### Calculated values of band gap, electron affinity and ionisation energy for films that contain tellurium

For 8 films that contain tellurium, the band gap, electron affinity and ionisation energy were calculated with PBE+D3(BJ), using CP2K 2026.2, and are given in the following table. The geometries on which these values rest were obtained by relaxation with PBEsol.

| crystal | crystal structure | film | band gap (eV) | electron affinity (eV) | ionisation energy (eV) |
|---|---|---|---|---|---|
| Hg5Te4Se(010) | Cm | 6.8 Å | 0.88 | 3.8 | 4.69 |
| ZnCd3HgTe5(010) | Cm | 9.1 Å | 1.34 | 3.8 | 5.10 |
| LaTeF(100) | P4/nmm | 4.3 Å | 2.02 | 3.4 | 5.45 |
| Hg2TeSe(11-20) | P3m1 | 4.5 Å | 1.82 | 3.4 | 5.20 |
| Mg2Zn2TeSe3(11-20) | – | 8 Å, Te at the surface | 2.38 | 3.4 | 5.73 |
| ZnTe(10-10) | wurtzite | 7.4 Å | 1.82 | 3.3 | 5.13 |
| LiAgTe(110) | half-Heusler | 9.2 Å | 1.21 | 3.2 | 4.38 |
| ZnCdHgTe3(11-20) | P3m1 | 4.5 Å | 2.12 | 3.1 | 5.19 |

With respect to the ionisation energy, the extremes are Mg2Zn2TeSe3(11-20) at 5.73 eV and LiAgTe(110) at 4.38 eV. A larger band gap goes, as a rule, with a higher ionisation energy. A counterexample is provided by LiAgTe(110) and Hg5Te4Se(010). The band gap is 1.21 eV for LiAgTe(110) and 0.88 eV for Hg5Te4Se(010), so that of LiAgTe(110) is larger. The ionisation energy is 4.38 eV for LiAgTe(110) and 4.69 eV for Hg5Te4Se(010), so that of LiAgTe(110) is lower. The 4 crystals that contain zinc have a mean ionisation energy of 5.29 eV. For the remaining crystals the mean is 4.93 eV.